**Calculated band gap and effective electron mass for crystals of space group Cm**

Listed here are 12 crystals of space group Cm together with their band gap and effective electron mass, which were obtained from mBJ calculations in VASP. For every crystal, the structure entering these calculations had first been relaxed with PBEsol. Unlike the other columns, the mean atomic mass comes from the formula alone, not from the calculations.

```
crystal       band gap (eV)  electron mass (mₑ)  mean atomic mass (u)
AlGa2InSb4             0.59                0.06                 96.04
Cd3Hg3SeS5             1.19                0.16                 98.19
MgZn3Hg2Se6            1.48                0.18                 91.29
Zn4TeS3                2.27                0.27                 60.66
Al3InN4                3.20                0.30                 31.47
Si5SnC6                1.81                0.32                 27.60
Mg2Zn3O5               3.36                0.39                 32.47
Mg3Zn2CdO6             3.33                0.42                 34.34
ScGa3O6                4.95                0.42                 35.01
Sc2Zn2AlInO8           3.61                0.42                 35.03
InPN2O                 3.48                0.44                 37.96
ScAlGaInO6             4.88                0.45                 35.25
```

Among these crystals, ScGa3O6 has the largest band gap, 4.95 eV, and AlGa2InSb4 the smallest band gap, 0.59 eV. In most cases, a larger band gap goes together with a larger effective electron mass. Compared with InPN2O, ScGa3O6 has a larger band gap (4.95 eV vs. 3.48 eV) and still a smaller effective electron mass (0.42 mₑ vs. 0.44 mₑ), contrary to the trend. The 3 crystals that contain scandium have a mean band gap of 4.48 eV, compared with 2.30 eV for the rest.